Ionisation energy, electron affinity and minimum direct gap of films that contain indium

Listed below are 8 films that contain indium with their ionisation energy, electron affinity and minimum direct gap, all calculated with PBE+D3(BJ) using VASP 6.6.1. The structures were not relaxed with the method used here but with r2SCAN.

| crystal | crystal structure | film | ionisation energy (eV) | electron affinity (eV) | minimum direct gap (eV) |
|---|---|---|---|---|---|
| AlGaIn4As6(010) | Cm | 18.9 Å | 4.80 | 4.28 | 0.5 |
| AlGa2InSb4(11-20) | R3m | 11.0 Å | 4.59 | 4.00 | 0.6 |
| In5Sb2P3(11-20) | R3m | 6.5 Å | 4.95 | 4.41 | 0.6 |
| AlGaInAs3(11-20) | P3m1 | 6.2 Å | 5.13 | 4.68 | 0.7 |
| GaInAs2(11-20) | R3m | 8.3 Å | 4.94 | 3.91 | 1.0 |
| AlInSbP(11-20) | R3m | 8.6 Å | 5.06 | 3.92 | 1.2 |
| InN(11-20) | wurtzite | 3.6 Å | 5.40 | 4.34 | 1.3 |
| In2O3(0001) | R-3c | 9.7 Å | 6.27 | 4.84 | 1.4 |

Among these crystals, the minimum direct gap is largest for In2O3(0001) (1.4 eV) and smallest for AlGaIn4As6(010) (0.5 eV). Most crystals with a larger minimum direct gap also show a higher ionisation energy.

Compared with AlGaIn4As6(010), AlGa2InSb4(11-20) goes against the tendency. Its minimum direct gap is larger (0.6 eV against 0.5 eV), but its ionisation energy is lower (4.59 eV against 4.80 eV). Averaged over the 4 crystals that contain gallium, the minimum direct gap is 0.7 eV. The remaining crystals average 1.1 eV.